Here I have collected maximum shift of a host atom and defect formation energy for 9 point defects in crystals that contain sulfur. All values were calculated with PET-MAD-S 1.6, using UPET.

```
crystal     crystal structure                                                defect  max. shift of a host atom (Å)  defect formation energy (eV)
Zr3HfSi4S4               I4mm            Zr vacancy (site 2 of 2), cell of 23 atoms                            0.1                           4.5
Na2Cd3S4                P-43m                     Na interstitial, cell of 37 atoms                            0.2                          −1.1
ZrSn3S8                  R-3m                          Sn vacancy, cell of 23 atoms                            0.8                           3.0
Mg2TeS                  P-4m2                          Te vacancy, cell of 31 atoms                            0.3                           4.0
PbS                 rock salt                           S vacancy, cell of 31 atoms                            0.1                           1.5
Cd4TeSe2S                P3m1  Cd vacancy (next to 3 Se and 1 Te), cell of 31 atoms                            0.3                           2.9
NbPS                     Immm                     S-on-P antisite, cell of 30 atoms                            0.2                           0.1
MgPb2SeS2                Immm                          Pb vacancy, cell of 29 atoms                            0.1                           1.9
BeCd3Se2S2               Cmm2                     Be interstitial, cell of 33 atoms                            2.8                           2.4
```

Of all entries, the Zr vacancy in Zr3HfSi4S4 shows the highest defect formation energy (4.5 eV) and the Na interstitial in Na2Cd3S4 the lowest (−1.1 eV). Sorting by maximum shift of a host atom does not bring the defect formation energies into any recognisable order. The energies listed are for neutral defects, where atoms are exchanged with the pure elements.